# Calculated volume per atom, density of states near the Fermi level and formation energy of crystals of space group Cmme

Calculations with PBEsol in VASP were carried out for 9 crystals of space group Cmme. The table gives the resulting volume per atom, density of states near the Fermi level and formation energy.

```
crystal    volume per atom (Å³)  DOS within 0.2 eV of the Fermi level (states/eV per atom)  formation energy (eV/atom)
HfCoPdSi2                 14.15                                                      0.580                       -0.78
HfCoIrSi2                 14.13                                                      0.451                       -0.86
InAuO                     19.70                                                      0.093                       -0.29
Cd3AsP                    24.31                                                      0.177                        0.14
InAgO                     17.94                                                      0.104                       -0.32
InCuO                     17.02                                                      0.111                       -0.47
MgCuO2                     9.33                                                      0.260                       -1.71
Cu3Rh                     12.22                                                      0.712                        0.12
HfCoNiSi2                 13.08                                                      0.572                       -0.83
```

The density of states near the Fermi level and the volume per atom tend to move in opposite directions: where the density of states near the Fermi level is higher, the volume per atom is mostly smaller. HfCoPdSi2 and MgCuO2 run against this tendency. HfCoPdSi2 has the higher density of states near the Fermi level of the two (0.580 states/eV per atom against 0.260 states/eV per atom), yet its volume per atom is larger (14.15 Å³ against 9.33 Å³). Likewise, Cd3AsP does not follow the tendency when set beside InAgO. Its density of states near the Fermi level is higher (0.177 states/eV per atom against 0.104 states/eV per atom for InAgO), and yet its volume per atom (24.31 Å³) is larger than that of InAgO (17.94 Å³). The 4 crystals that contain oxygen have a mean density of states near the Fermi level of 0.142 states/eV per atom, the remaining ones a mean of 0.498 states/eV per atom.